Using the unnamed code with PBE+D3(BJ), I calculated the volume per atom and density of 13 crystals that contain selenium, as listed below. The mean atomic mass did not need a calculation and simply followed from the chemical formula.

```
crystal,structure,volume per atom (Å³),density (g/cm³),mean atomic mass (u)
Sn8HSe8,F-43m,24.9,6.21,93.1
H2Se,P4mm,15.7,2.86,27.0
PbSe,Cmcm,28.1,8.47,143.1
GeSe,Pnma,23.5,5.35,75.8
Bi2Se3,tetradymite,28.2,7.71,131.0
Ga3Se,Cu3Au type,20.2,5.92,72.0
InSe,P-6m2,29.3,5.49,96.9
InSe,P6_3/mmc,29.5,5.45,96.9
MoSe2,P6_3/mmc,19.7,7.12,84.6
LiSe2,P-3m1,18.6,4.91,55.0
LiSe2,fluorite,18.7,4.87,55.0
Hf5Se8S2,Cm,23.8,7.38,105.9
MnSe,rock salt,18.5,6.01,67.0
```

There was a general tendency for a higher mean atomic mass to go with a larger volume per atom. This did not hold for PbSe compared with InSe (P6_3/mmc). With a higher mean atomic mass of 143.1 u against 96.9 u, PbSe still had a smaller volume per atom, 28.1 Å³ against 29.5 Å³. The smallest volume per atom belonged to H2Se (15.7 Å³) and the largest volume per atom to InSe (P6_3/mmc) (29.5 Å³).